Set out below are the ionisation energy, electron affinity and minimum direct gap of 6 single layers that contain tellurium. Every value was calculated with VASP 6.6.1, using HSE03. The geometries used here are those obtained from an earlier relaxation with PBEsol.

| crystal | ionisation energy (eV) | electron affinity (eV) | minimum direct gap (eV) |
|---|---|---|---|
| SbAsTe2Se | 4.936 | 4.0 | 1.047 |
| WTe2 | 4.925 | 3.4 | 1.564 |
| ZnTe | 5.465 | 3.8 | 1.652 |
| SnBi2Te4 | 5.178 | 4.3 | 1.083 |
| SnSb2Te4 | 4.859 | 4.2 | 0.866 |
| MoTe2 | 5.096 | 3.6 | 1.522 |

There is a general tendency for the electron affinity to be smaller in those crystals whose minimum direct gap is larger. Compare ZnTe with WTe2: the minimum direct gap is larger for ZnTe (1.652 eV, against 1.564 eV), whereas the electron affinity is larger (3.8 eV, against 3.4 eV).